Listed here are 14 crystals of two elements together with their volume per atom, minimum optical phonon frequency and maximum zone-centre phonon frequency without LO shift, as calculated in SIESTA at the WC level.

| crystal | structure | volume per atom (Å³) | min. optical phonon at Γ (cm⁻¹) | max. phonon at Γ, no LO shift (cm⁻¹) |
|---|---|---|---|---|
| MgF2 | rutile | 11.143 | 52 | 510 |
| LuAl2 | cubic Laves | 18.795 | 112 | 446 |
| HgS | P6_3mc | 26.026 | 18 | 293 |
| CoSi | P2_13 | 10.677 | 198 | 441 |
| PtAs2 | Pa-3 | 18.196 | 102 | 285 |
| PtS | P4_2/mmc | 18.489 | 105 | 483 |
| TaNb2 | cubic Laves | 18.237 | 128 | 363 |
| GaAs | wurtzite | 23.110 | 54 | 268 |
| LiGa | Fd-3m | 14.876 | 184 | 381 |
| LaIn3 | Cu3Au type | 26.319 | 67 | 139 |
| BaSi2 | P4_332 | 25.043 | 54 | 374 |
| In3Sn | C2/m | 26.357 | 20 | 113 |
| YAl2 | cubic Laves | 19.845 | 159 | 407 |
| SiSn | Pmma | 27.150 | 37 | 410 |

On the whole, the volume per atom tends to be smaller where the minimum optical phonon frequency is higher. The tendency does not hold for YAl2 and MgF2. Although YAl2 has a higher minimum optical phonon frequency (159 cm⁻¹, against 52 cm⁻¹ for MgF2), its volume per atom of 19.845 Å³ is larger than the 11.143 Å³ of MgF2. CoSi has the highest minimum optical phonon frequency in the table, at 198 cm⁻¹, while HgS has the lowest, at 18 cm⁻¹.